Listed below are the volume per atom, maximum zone-centre phonon frequency without LO shift, density and density of states at the Fermi level of 7 crystals that contain magnesium. None of the values is taken from experiment: each was calculated with PBEsol, with SIESTA 5.4.2 used for the runs.

| crystal | structure | volume per atom (Å³) | max. phonon at Γ, no LO shift (cm⁻¹) | density (g/cm³) | DOS at the Fermi level (states/eV per atom) |
|---|---|---|---|---|---|
| MgInNi2 | Heusler | 14.34 | 278.8 | 7.43 | 0.58 |
| MgInPd2 | Heusler | 16.55 | 260.5 | 8.83 | 0.37 |
| MgScTlAg | F-43m | 20.25 | 243.5 | 7.82 | 0.38 |
| MgHfTlAg | F-43m | 20.13 | 239.8 | 10.62 | 0.33 |
| MgZrTlAg | F-43m | 20.41 | 235.8 | 8.70 | 0.39 |
| MgInAg2 | Heusler | 18.55 | 213.8 | 7.94 | 0.20 |
| MgSn3 | P6_3/mmc | 25.33 | 163.1 | 6.24 | 0.56 |

The volume per atom and the maximum zone-centre phonon frequency without LO shift are seen to move in opposite directions in most cases, so that crystals with a larger volume per atom tend to show a lower maximum zone-centre phonon frequency without LO shift. Exceptions do occur. For MgScTlAg, a volume per atom of 20.25 Å³ is found together with a maximum zone-centre phonon frequency without LO shift of 243.5 cm⁻¹, and for MgInAg2, a volume per atom of 18.55 Å³ together with a maximum zone-centre phonon frequency without LO shift of 213.8 cm⁻¹. Thus MgScTlAg has the larger volume per atom, but its maximum zone-centre phonon frequency without LO shift is higher. The maximum zone-centre phonon frequency without LO shift ranges from 163.1 cm⁻¹ for MgSn3 to 278.8 cm⁻¹ for MgInNi2. The calculations do not decide whether all the crystals can be made, and some of them have not been made at all.